## Calculated volume per atom and Fermi velocity of crystals of three elements

Here I report calculated volume per atom and Fermi velocity for 17 crystals of three elements. All values come from mBEEF calculations carried out in VASP 6.6.1.

| crystal | structure | volume per atom (Å³) | mean Fermi velocity (×10⁵ m/s) |
|---|---|---|---|
| TiNbN2 | P4/mmm | 10.0 | 8.043 |
| LiCo2Ge | Heusler | 10.4 | 5.950 |
| MnCo2Ge | Heusler | 11.3 | 5.215 |
| CrCo2Ge | Heusler | 11.4 | 3.036 |
| TiCo2Ge | Heusler | 12.1 | 4.509 |
| NbCo2Ru | P4/mmm | 12.4 | 3.704 |
| NbVMo2 | P4/mmm | 15.3 | 6.956 |
| NbVMo2 | F-43m | 15.3 | 6.639 |
| AgAuO2 | R-3m | 15.3 | 3.315 |
| NbWMo2 | P4/mmm | 15.8 | 7.519 |
| NbWMo2 | F-43m | 15.8 | 7.488 |
| TiNbMo2 | F-43m | 15.9 | 5.330 |
| TaNbW2 | Heusler | 16.2 | 7.682 |
| Al2TeC | P-4m2 | 18.6 | 3.442 |
| InCuSe2 | R-3m | 20.3 | 4.286 |
| InAuSe2 | R-3m | 21.9 | 5.911 |
| InAgSe2 | R-3m | 22.9 | 3.221 |

At the upper end of the Fermi velocity values lies TiNbN2 with 8.043 ×10⁵ m/s. At the lower end lies CrCo2Ge with 3.036 ×10⁵ m/s. In these data, knowing the Fermi velocity of a crystal says little about its volume per atom. Along the series InCuSe2 4.286 ×10⁵ m/s, InAgSe2 3.221 ×10⁵ m/s, InAuSe2 5.911 ×10⁵ m/s, the Fermi velocity does not change in one direction throughout.